Table of effective electron mass and minimum direct gap for crystals that contain indium

Below are the effective electron mass and minimum direct gap of 17 crystals that contain indium. They were calculated with PBE. The program was SIESTA. The geometries come from an earlier relaxation with PBEsol, a separate method.

```
crystal,structure,electron mass (mₑ),minimum direct gap (eV)
Sc3InO6,R-3,0.6,4.056
Mg2Al3InO8,R-3m,0.4,3.700
Y2GaInO6,R3,0.4,3.044
AlInO3,R32,0.3,2.805
AlInO3,R3,0.3,2.608
ScGa2InO6,P-3m1,0.3,2.350
Mg3GaInO6,R3m,0.3,2.321
Sc2Ga5InN8,P-42m,0.2,2.188
NaInS2,I-42d,0.3,2.173
GaInS2,Pmn2_1,0.3,1.849
InHO2,Pa-3,0.2,1.766
CaIn2Se4,Aem2,0.2,1.529
VInC2,P6_3mc,0.8,1.344
In8SiGeO16,P-1,0.2,1.175
ZnIn2Se4,Aem2,0.1,1.055
In2CdSe4,Aem2,0.1,0.840
AlInAs2,F-43m,0.1,0.812
```

As a rule, a larger minimum direct gap goes with a larger effective electron mass in this table. AlInO3 (R32) and VInC2 go against this tendency. The minimum direct gap of AlInO3 (R32) is larger, at 2.805 eV against 1.344 eV. Yet its effective electron mass is smaller, at 0.3 mₑ against 0.8 mₑ.

The largest minimum direct gap belongs to Sc3InO6. The smallest minimum direct gap belongs to AlInAs2. 9 crystals in the table contain oxygen. Their mean minimum direct gap is 2.647 eV. The mean for the other crystals is 1.474 eV. A calculated result does not prove that a crystal can be made. Some of these crystals exist only on paper.